Volume per atom, formation energy and density of crystals of space group P-3m1

For 9 crystals of space group P-3m1, the table gives the volume per atom, formation energy and density as calculated in the unnamed code at the r2SCAN level.

<table>
<tr><th>crystal</th><th>volume per atom (Å³)</th><th>formation energy (eV/atom)</th><th>density (g/cm³)</th></tr>
<tr><td>LaAl2As2</td><td>22.7</td><td>-0.654</td><td>5.019</td></tr>
<tr><td>Li2AuCl3</td><td>18.4</td><td>-1.316</td><td>4.762</td></tr>
<tr><td>LaYO3</td><td>15.0</td><td>-3.719</td><td>6.108</td></tr>
<tr><td>Sr3TaNb2O9</td><td>13.2</td><td>-3.112</td><td>6.506</td></tr>
<tr><td>In2O3</td><td>12.3</td><td>-1.680</td><td>7.466</td></tr>
<tr><td>HfWC2</td><td>11.8</td><td>-0.198</td><td>13.538</td></tr>
<tr><td>HfTaN2</td><td>11.3</td><td>-1.223</td><td>14.175</td></tr>
<tr><td>TaWC2</td><td>11.1</td><td>-0.130</td><td>14.583</td></tr>
<tr><td>Nb3Mo3C2N4</td><td>10.7</td><td>-0.486</td><td>8.361</td></tr>
</table>

- Crystals with a higher density mostly have a smaller volume per atom.
- The tendency does not hold for HfTaN2 and Nb3Mo3C2N4. Although HfTaN2 has a higher density (14.175 g/cm³ against 8.361 g/cm³), its volume per atom of 11.3 Å³ is larger than the 10.7 Å³ of Nb3Mo3C2N4.
- Density is mean atomic mass over volume per atom. For HfTaN2 the volume per atom is larger than for Nb3Mo3C2N4, but the mean atomic mass of 96.9 u against 53.9 u is higher by more, so HfTaN2 is denser.